This page collects calculated maximum gap near the Fermi level and maximum atomic spin moment for 9 point defects in crystals that contain zinc. The calculations were carried out in the unnamed plane-wave code at the r2SCAN+D4 level. All structures had been relaxed beforehand, with r2SCAN.

```
crystal    crystal structure                                      defect  max. gap near the Fermi level (eV)  max. spin moment of an atom (μB)
MgZn3F8                 Immm   F vacancy (site 1 of 3), cell of 35 atoms                                 3.1                               0.0
MgZnO2                  C2/m  Zn vacancy (site 1 of 2), cell of 23 atoms                                 3.0                               0.2
Mg2ZnO3                P-3m1                  Cu-doped, cell of 48 atoms                                 1.8                               0.6
Zn3Al2Se6                 R3                                    16.7% In                                 1.5                               0.2
Mg2Zn5O7                 R3m  Zn vacancy (site 3 of 5), cell of 41 atoms                                 1.5                               0.4
InGaZnO4                 R3m                  Hg-doped, cell of 28 atoms                                 1.1                               0.2
ZnAl2Se4                 I-4  Al vacancy (site 1 of 2), cell of 34 atoms                                 0.9                               0.2
Zn2CdO3               Cmc2_1                Cd vacancy, cell of 23 atoms                                 0.8                               0.5
Ba2ZnAsN              P2_1/m            N interstitial, cell of 31 atoms                                 0.6                               0.2
```

In this table, maximum atomic spin moment and maximum gap near the Fermi level do not appear to be related in any clear way. Among the listed crystals, 4 contain magnesium. Their mean maximum gap near the Fermi level is 2.4 eV, against 1.0 eV for the others.